The table below lists the formation energy, elastic constant C13 and transverse speed of sound of 18 crystals of space group P3m1 that contain phosphorus, all calculated with PET-MAD-S 1.6 in UPET 0.3.1.

| crystal | formation energy (eV/atom) | C13 (GPa) | transverse speed of sound (km/s) |
|---|---|---|---|
| B4PN3 | -0.71 | 94.7 | 8.468 |
| B3AsPN | -0.10 | 66.6 | 5.043 |
| GaB2P3 | -0.28 | 56.5 | 5.213 |
| InBP2 | 0.06 | 54.1 | 3.356 |
| B3SbAsP | 0.01 | 43.9 | 4.678 |
| InBAsP | 0.03 | 41.3 | 3.106 |
| In6AsP5 | -0.37 | 37.0 | 2.430 |
| AlGa2AsP2 | -0.56 | 34.7 | 3.380 |
| Al3SbAsP | -0.48 | 33.9 | 3.185 |
| Ga5In3P8 | -0.42 | 33.2 | 3.059 |
| In3SbAsP | -0.29 | 32.0 | 2.121 |
| Ga3SbAsP | -0.35 | 29.8 | 2.755 |
| AlGa3Sb2P2 | -0.34 | 29.6 | 2.826 |
| In4Sb2AsP | -0.26 | 29.5 | 2.093 |
| Ga2InBi2P | -0.05 | 29.1 | 1.819 |
| GaIn2Sb2P | -0.24 | 29.0 | 2.160 |
| Ga2AsP | -0.47 | 28.6 | 3.073 |
| K2Pb2SbP | -0.43 | 15.9 | 1.724 |

If we sort by transverse speed of sound, B4PN3 comes out on top with 8.468 km/s and K2Pb2SbP ends up last with 1.724 km/s. Now compare elastic constant C13 with transverse speed of sound. On the whole, the crystals with a higher elastic constant C13 are also the ones whose transverse speed of sound is higher. An exception appears with In3SbAsP and Ga2AsP. Although In3SbAsP has the higher elastic constant C13 (32.0 GPa against 28.6 GPa), its transverse speed of sound of 2.121 km/s is lower than the 3.073 km/s of Ga2AsP. The mean transverse speed of sound is 4.977 km/s for the 6 crystals that contain boron and 2.552 km/s for those that do not. The series B3SbAsP 4.678 km/s, Al3SbAsP 3.185 km/s, Ga3SbAsP 2.755 km/s, In3SbAsP 2.121 km/s changes only one element, moving down a group, and the transverse speed of sound decreases every time.

As always with such calculations, they do not show whether all of these crystals can be made, and some have only been studied on paper.